# Calculated maximum gap near the Fermi level, substitution energy and distance to the site's neighbours for nitrogen-doped crystals

Here are maximum gap near the Fermi level, substitution energy and distance to the site's neighbours for 6 nitrogen-doped crystals. None of these are measured. They were calculated with r2SCAN+D4 in the unnamed plane-wave code.

| crystal | crystal structure | defect | max. gap near the Fermi level (eV) | substitution energy (eV) | mean distance to neighbours (Å) |
|---|---|---|---|---|---|
| CaC2 | C2/m | N-doped, cell of 24 atoms | 2.3 | -1.326 | 1.179 |
| MgO | rock salt | N-doped, cell of 32 atoms | 4.8 | 6.402 | 2.122 |
| Al4SbAs2P | P-42m | N-doped, cell of 64 atoms | 0.8 | 0.369 | 2.017 |
| ZnSe2O5 | Pbcn | N-doped, cell of 32 atoms | 2.7 | 4.039 | 1.833 |
| Mg2SiO4 | P-3m1 | N-doped, cell of 42 atoms | 4.6 | 6.122 | 1.674 |
| MgZn3O4 | P3m1 | N-doped, cell of 32 atoms | 1.1 | 5.031 | 1.967 |

N-doped MgO has the highest substitution energy, at 6.402 eV. N-doped CaC2 has the lowest, at -1.326 eV. Compare substitution energy and maximum gap near the Fermi level. In most cases, the crystal with the higher substitution energy also has the larger maximum gap near the Fermi level. Compare N-doped Al4SbAs2P with N-doped CaC2. N-doped Al4SbAs2P has the higher substitution energy: 0.369 eV against -1.326 eV. Its maximum gap near the Fermi level is smaller, though: 0.8 eV against 2.3 eV. Consider the 3 crystals that contain magnesium. On average their substitution energy is 5.852 eV. The remaining crystals average 1.027 eV. Two conventions apply. The defects are neutral, and atoms are exchanged with the pure elements.